Calculated formation energy, density, mean nearest-neighbour distance and minimum direct gap of crystals that contain nitrogen

The table lists the formation energy, density, mean nearest-neighbour distance and minimum direct gap of 14 crystals that contain nitrogen, calculated with r2SCAN+rVV10 in the unnamed code.

```
crystal            structure  formation energy (eV/atom)  density (g/cm³)  mean nearest-neighbour distance (Å)  minimum direct gap (eV)
YScInN3                 P3m1                       −1.41              6.3                                2.313                    2.379
Sc4InN5                 Immm                       −1.80              5.2                                2.232                    1.193
Sc3AlGaN5                R3m                       −1.66              4.9                                2.158                    1.927
ZnMoN2              P6_3/mmc                       −0.49              8.1                                2.126                    1.753
ScN              zinc blende                       −1.90              3.4                                2.106                    2.804
ZrZnN2                  P3m1                       −1.18              6.3                                2.030                    3.084
AlGa3In2N6              P3m1                       −0.60              6.1                                1.955                    0.891
Ge2SnN4                 Imma                       −0.01              6.9                                1.953                    1.228
ScAlN2                Pna2_1                       −1.79              3.4                                1.930                    3.403
V3Ga3N8                  P-6                       −0.67              4.4                                1.786                    0.772
Si3N4                 P6_3/m                       −1.34              3.2                                1.730                    5.180
KCSN                    Pbcm                       −0.59              2.0                                1.728                    4.454
AlB3N4                  Imm2                       −0.98              2.4                                1.496                    3.299
SnH22C16Br6N2F2          P-1                       −0.37              2.5                                1.327                    2.481
```

The density ranges from 2.0 g/cm³ for KCSN to 8.1 g/cm³ for ZnMoN2. As a rule, the mean nearest-neighbour distance is larger for the crystals whose density is higher. The tendency does not hold for Ge2SnN4 and Sc3AlGaN5. Although Ge2SnN4 has the higher density, 6.9 g/cm³ against 4.9 g/cm³, its mean nearest-neighbour distance of 1.953 Å is smaller than the 2.158 Å of Sc3AlGaN5. Likewise, ZnMoN2 and YScInN3 do not follow the tendency: although the density of ZnMoN2 (8.1 g/cm³) is higher than that of YScInN3 (6.3 g/cm³), the mean nearest-neighbour distance of ZnMoN2 (2.126 Å) is smaller than that of YScInN3 (2.313 Å).